The table below holds 9 point defects in crystals that contain zirconium. Its columns give the distance to the site's neighbours, maximum atomic spin moment and change in volume per atom. The values come from calculations with PBE in the unnamed plane-wave code.

| crystal | crystal structure | defect | mean distance to neighbours (Å) | max. spin moment of an atom (μB) | change in volume (%) |
|---|---|---|---|---|---|
| ZrHfGe2O8 | I-4 | Bi-doped, cell of 24 atoms | 2.1218 | 0.1 | 5.7 |
| ZrNiF6 | Fm-3m | In-doped, cell of 32 atoms | 2.0965 | 1.5 | 1.6 |
| ZrRuO4 | Cmmm | Nb-doped, cell of 24 atoms | 2.0044 | 1.0 | 1.4 |
| ZrTiPb2O6 | P4mm | In-doped, cell of 30 atoms | 2.3243 | 0.2 | 0.3 |
| La4Zr3HfO14 | R-3m | F-doped, cell of 44 atoms | 2.2629 | 0.1 | -0.1 |
| ZrTiS4 | Pmmn | V-doped, cell of 24 atoms | 2.4231 | 0.9 | -0.3 |
| ZrOs | CsCl type | 12.5% Co | 2.8231 | 1.2 | -0.7 |
| Zr2Co6Cu6P7 | Pm | 7.14% C | 2.1890 | 0.5 | -1.4 |
| Zr2HfTiSi4 | Pm | Mn-doped, cell of 32 atoms | 2.6445 | 2.9 | -1.5 |

The change in volume per atom and the distance to the site's neighbours tend to move in opposite directions. A larger change in volume per atom mostly comes with a smaller distance to the site's neighbours. Bi-doped ZrHfGe2O8 and Nb-doped ZrRuO4 do not fit the tendency. Bi-doped ZrHfGe2O8 has a larger change in volume per atom (5.7 %, against 1.4 % for Nb-doped ZrRuO4). Its distance to the site's neighbours is larger all the same (2.1218 Å, against 2.0044 Å).